This table covers 6 crystals of space group P-3m1. The columns give minimum optical phonon frequency and Debye temperature, calculated with r2SCAN+D3(BJ) in the unnamed plane-wave code.

| crystal | min. optical phonon at Γ (cm⁻¹) | elastic Debye temperature (K) |
|---|---|---|
| Y2O3 | 142.7 | 441 |
| AlInCu2O4 | 51.0 | 439 |
| ScGaAu2S4 | 20.4 | 228 |
| LuInCu2O4 | 31.1 | 323 |
| ScInCu2O4 | 44.2 | 399 |
| GaInCu2O4 | 43.1 | 394 |

Y2O3 has the highest Debye temperature in the table, 441 K. The lowest Debye temperature belongs to ScGaAu2S4, with 228 K. Every crystal holds the same rank in Debye temperature as in minimum optical phonon frequency. Y2O3 and AlInCu2O4 almost match in Debye temperature (441 K, 439 K). In minimum optical phonon frequency they differ clearly (142.7 cm⁻¹, 51.0 cm⁻¹).

Whether all these crystals can be made is not shown by this kind of calculation. Some are known only on paper.